We calculated ionisation energy, electron affinity and maximum atomic spin moment for 7 films with (010) faces that contain oxygen with PBE. The unnamed code was used for all runs. The results are listed below.

| crystal | crystal structure | film | ionisation energy (eV) | electron affinity (eV) | max. spin moment of an atom (μB) |
|---|---|---|---|---|---|
| Li2VO3(010) | Cc | 4.2 Å | 2.9 | 2.64 | 0.667 |
| TiVO4(010) | Cmmm | 6.6 Å | 5.2 | 5.17 | 0.749 |
| LiLa2RuO6(010) | P2_1/c | 8.7 Å | 4.9 | 4.43 | 1.472 |
| La2NiSnO6(010) | P2_1/c | 8.7 Å | 4.8 | 4.08 | 1.530 |
| Mg3Zn4Co2O9(010) | – | 15 Å, Co at the surface | 5.0 | 4.96 | 2.235 |
| Li2CrO3(010) | Cc | 8.4 Å | 4.9 | 4.73 | 2.236 |
| Na2CoRuO4(010) | C2/m | 6.1 Å | 3.4 | 3.38 | 2.414 |

Na2CoRuO4(010) has the largest maximum atomic spin moment in the table, at 2.414 μB. Li2VO3(010) has the smallest, at 0.667 μB. We find no clear trend of the maximum atomic spin moment with the electron affinity in this set.